Using SevenNet 0.13.0 with SevenNet-l3i5, we obtained the longitudinal speed of sound, minimum optical phonon frequency, transverse speed of sound and density of 17 crystals of three elements, listed below.

| crystal | longitudinal speed of sound (km/s) | min. optical phonon at Γ (cm⁻¹) | transverse speed of sound (km/s) | density (g/cm³) |
|---|---|---|---|---|
| ZrGeO4 (Cmmm) | 7.831 | 139 | 4.2 | 5.464 |
| HfTi2N3 (P-3m1) | 7.227 | 124 | 3.9 | 8.461 |
| TaNbN2 (P321) | 6.348 | 118 | 3.4 | 10.700 |
| CaScAl4 (Pmma) | 6.339 | 115 | 3.5 | 2.702 |
| ScInO3 (Cm) | 5.911 | 60 | 2.7 | 5.282 |
| ZrAl6W (C2/m) | 5.631 | 96 | 2.6 | 5.604 |
| Zn3TeO6 (R3) | 5.503 | 91 | 2.4 | 6.194 |
| MgScCu2 (Heusler) | 5.233 | 114 | 2.5 | 5.074 |
| TiVGe4 (F222) | 5.123 | 72 | 2.7 | 6.943 |
| HfRuSi2 (Pmma) | 5.023 | 21 | 2.5 | 8.799 |
| Ni9Sn2Sb (I4/mmm) | 5.005 | 75 | 2.3 | 9.474 |
| Al3Co2Ag2 (Cm) | 4.617 | 70 | 2.0 | 6.508 |
| Al3CuAg (P3m1) | 4.607 | 78 | 1.8 | 5.014 |
| HgGeO3 (R32) | 4.460 | -61 | 1.7 | 8.710 |
| Y6Al2O (Fm-3m) | 4.252 | -75 | 2.1 | 4.581 |
| VCd2Ge (P4/mmm) | 3.203 | 54 | 1.1 | 7.829 |
| Ga2In3Sb5 (C2) | 3.144 | 44 | 1.6 | 5.383 |

Crystals with a higher longitudinal speed of sound tend to have a higher minimum optical phonon frequency as well. An exception appears for ScInO3 and Al3CuAg, where ScInO3 has the higher longitudinal speed of sound (5.911 km/s against 4.607 km/s) but a lower minimum optical phonon frequency (60 cm⁻¹ against 78 cm⁻¹). ZrGeO4 shows the highest minimum optical phonon frequency in the table, at 139 cm⁻¹, while Y6Al2O shows the lowest, at -75 cm⁻¹.

Negative entries in the table of phonon frequencies stand for imaginary frequencies. Where they occur, the structure is not stable in the form considered.